## Values of Poisson's ratio, longitudinal speed of sound and density across crystals that contain platinum

We report the calculated Poisson's ratio, longitudinal speed of sound and density of 14 crystals that contain platinum. All values come from HSE06 runs in the unnamed code.

```
crystal                Poisson's ratio  longitudinal speed of sound (km/s)  density (g/cm³)
Co3Pt (Cu3Au type)                0.19                                4.25            12.13
Ti2Co3PtIr2 (C2/m)                0.24                                6.00            13.69
Nb2Al3Pt (P6_3/mmc)               0.24                                6.34             8.25
Ti4Ni3PtGe4 (P-43m)               0.28                                6.05             7.67
PtSi2 (Pnnm)                      0.28                                5.71             8.83
PtGe2 (Pnnm)                      0.29                                4.53            10.75
Ta4NiPt (I422)                    0.30                                4.91            16.39
Ti4NiPt3Ge4 (P-43m)               0.30                                5.41             9.32
VPt2 (Immm)                       0.31                                5.07            17.16
NiPtSi2 (Pmn2_1)                  0.31                                5.57             9.56
PdPtSi2 (Pmn2_1)                  0.31                                5.36            10.05
TiPtGe (half-Heusler)             0.32                                5.19            10.05
VPdPt (Pmmm)                      0.33                                5.23            13.86
Pt4Mo (I4/m)                      0.33                                4.82            19.40
```

Among these crystals, the density of Pt4Mo is highest, at 19.40 g/cm³. That of Ti4Ni3PtGe4 is lowest, at 7.67 g/cm³. Crystals with a higher longitudinal speed of sound tend to have a lower density. Compared with Co3Pt, VPt2 has a higher longitudinal speed of sound, 5.07 km/s against 4.25 km/s, and nevertheless a higher density, 17.16 g/cm³ against 12.13 g/cm³. A further exception is Ti2Co3PtIr2: its longitudinal speed of sound is higher than that of PdPtSi2 (6.00 km/s against 5.36 km/s), yet its density is higher (13.69 g/cm³ against 10.05 g/cm³). The 4 crystals that contain germanium have a mean density of 9.45 g/cm³, the others one of 12.93 g/cm³. Ti2Co3PtIr2 (longitudinal speed of sound 6.00 km/s, density 13.69 g/cm³) and Ti4Ni3PtGe4 (longitudinal speed of sound 6.05 km/s, density 7.67 g/cm³) match in longitudinal speed of sound but not in density.